Calculated maximum zone-centre phonon frequency without LO shift, minimum optical phonon frequency and band gap of crystals of three elements

The table lists the calculated maximum zone-centre phonon frequency without LO shift, minimum optical phonon frequency and band gap of 13 crystals of three elements, obtained at the r2SCAN+D3(BJ) level with VASP 6.6.1. Unlike the other columns, the mean atomic mass required no calculation beyond the formula.

| crystal | structure | max. phonon at Γ, no LO shift (cm⁻¹) | mean atomic mass (u) | min. optical phonon at Γ (cm⁻¹) | band gap (eV) |
|---|---|---|---|---|---|
| Al4AsP3 | R3m | 473 | 34.5 | 73.35 | 1.637 |
| CdH6C2 | P2_1/c | 3128 | 15.8 | 25.71 | 4.095 |
| W2MoS6 | P3m1 | 475 | 72.9 | 22.35 | 0.910 |
| MgGeAs2 | Pna2_1 | 304 | 61.7 | 56.15 | 1.300 |
| In2SeS | P-6m2 | 281 | 85.2 | 18.85 | 1.003 |
| MoTeSe | P-6m2 | 342 | 100.8 | 25.38 | 0.550 |
| Zr3Te5Se | R3 | 225 | 110.1 | 67.80 | 0.000 |
| InAlSb2 | P-4m2 | 317 | 96.3 | 51.15 | 1.018 |
| NaLiC2 | Imm2 | 1921 | 13.5 | 174.29 | 3.762 |
| H10C15O2 | P-1 | 3222 | 8.2 | 38.41 | 1.854 |
| Al3Sb2As | I-4m2 | 361 | 66.6 | 64.22 | 1.318 |
| Ga3InSe4 | P3m1 | 306 | 80.0 | 20.78 | 1.123 |
| ScHO2 | Cmc2_1 | 3215 | 19.5 | 190.31 | 4.989 |

The maximum zone-centre phonon frequency without LO shift ranged from 225 cm⁻¹ for Zr3Te5Se to 3222 cm⁻¹ for H10C15O2. The maximum zone-centre phonon frequency without LO shift and the mean atomic mass tended to move in opposite directions in this table. A counterexample came from MoTeSe and MgGeAs2: with 342 cm⁻¹ the maximum zone-centre phonon frequency without LO shift of MoTeSe was higher than the 304 cm⁻¹ of MgGeAs2, but its mean atomic mass of 100.8 u was higher than 61.7 u. For the 3 crystals that contain hydrogen, the average maximum zone-centre phonon frequency without LO shift was 3188 cm⁻¹. The remaining crystals averaged 500 cm⁻¹.